**Calculated maximum atomic orbital moment and maximum atomic spin moment of point defects in crystals that contain oxygen**

The table below gives the maximum atomic orbital moment and maximum atomic spin moment of 19 point defects in crystals that contain oxygen. All values were obtained from PBEsol+SOC calculations carried out in VASP 6.6.1. Structural relaxation had been performed separately, using HSE06, before the properties were calculated.

```
crystal    crystal structure                                       defect  max. orbital moment of an atom (μB)  max. spin moment of an atom (μB)
Li3PO4                Pmn2_1                   Br-doped, cell of 32 atoms                                0.005                               0.3
ZnGeO3                  Pnma                    P-doped, cell of 40 atoms                                0.001                               0.3
CaMoO4                I4_1/a                    P-doped, cell of 24 atoms                                0.003                               0.3
Li2O                    Pnma                    P-doped, cell of 48 atoms                                0.000                               0.3
PdN2O6                     –           N vacancy, sheet, cell of 35 atoms                                0.005                               0.3
KPH2O4                  Fdd2                   Si-doped, cell of 32 atoms                                0.005                               0.4
Bi2S3O12                C2/c                    P-doped, cell of 34 atoms                                0.007                               0.4
LiTaO3                   R3c                   Sc-doped, cell of 70 atoms                                0.003                               0.4
LaTaO4                Cmc2_1                   Sn-doped, cell of 24 atoms                                0.004                               0.5
ScVO4                 I4_1/a                   In-doped, cell of 24 atoms                                0.001                               0.5
Y2Si2O7                 C2/m                    B-doped, cell of 33 atoms                                0.003                               0.5
Si2N2O                Cmc2_1  middle pair of Nb dopants, cell of 40 atoms                                0.026                               0.7
Si3Bi2O9              P6_3/m                   Ti-doped, cell of 28 atoms                                0.003                               0.8
Sr2SnO4                 Cmce                    V-doped, cell of 28 atoms                                0.050                               0.9
ZrSiO4              I4_1/amd                    V-doped, cell of 48 atoms                                0.033                               1.0
HfSiO4              I4_1/amd                                        25% V                                0.036                               1.0
MgO                rock salt                   Pd-doped, cell of 54 atoms                                0.164                               1.2
BaLa2PdO5             P4/mbm                   Fe-doped, cell of 36 atoms                                0.219                               1.9
Al2O3                   R-3c                   Fe-doped, cell of 40 atoms                                0.018                               4.0
```

Broadly speaking, the maximum atomic spin moment follows the maximum atomic orbital moment: where one is larger, the other is usually larger. This tendency is not without exceptions. Br-doped Li3PO4 has a larger maximum atomic orbital moment than In-doped ScVO4 (0.005 μB against 0.001 μB), yet its maximum atomic spin moment is smaller (0.3 μB against 0.5 μB). P-doped Bi2S3O12 and Ti-doped Si3Bi2O9 likewise run against the trend, since P-doped Bi2S3O12 has the larger maximum atomic orbital moment (0.007 μB against 0.003 μB) but a smaller maximum atomic spin moment (0.4 μB against 0.8 μB).